Minimum optical phonon frequency, density and maximum zone-centre phonon frequency without LO shift across crystals of three elements

This table covers 9 crystals of three elements. Their minimum optical phonon frequency, density and maximum zone-centre phonon frequency without LO shift were calculated in VASP at the PBEsol level.

| crystal | min. optical phonon at Γ (cm⁻¹) | density (g/cm³) | max. phonon at Γ, no LO shift (cm⁻¹) |
|---|---|---|---|
| Li6Br3N (Fm-3m) | −164.75 | 2.801 | 643.9 |
| LiAlC (P6_3/mmc) | −119.27 | 2.182 | 746.9 |
| Zn5Te3Se2 (I-4m2) | 42.21 | 5.613 | 220.1 |
| TlBiSe2 (R-3m) | 46.50 | 8.240 | 144.4 |
| ScCuS2 (I-42d) | 54.62 | 3.530 | 366.9 |
| TiC2O6 (C2) | 104.15 | 3.147 | 1160.7 |
| ZnNi2Ge (Heusler) | 149.26 | 9.028 | 220.3 |
| CaZn2N2 (P-3m1) | 152.79 | 5.444 | 450.5 |
| B3AsP2 (I-4m2) | 208.71 | 3.836 | 782.7 |

Of all entries, ZnNi2Ge has the highest density, at 9.028 g/cm³, and LiAlC the lowest, at 2.182 g/cm³. As the maximum zone-centre phonon frequency without LO shift rises, the density mostly drops, though not in every case. Compare TiC2O6 and LiAlC: TiC2O6 has the higher maximum zone-centre phonon frequency without LO shift, 1160.7 cm⁻¹ against 746.9 cm⁻¹, yet its density of 3.147 g/cm³ is higher than the 2.182 g/cm³ found for LiAlC. In the phonon frequencies listed here, a negative value marks an imaginary mode. Such a mode means the structure is not stable as given.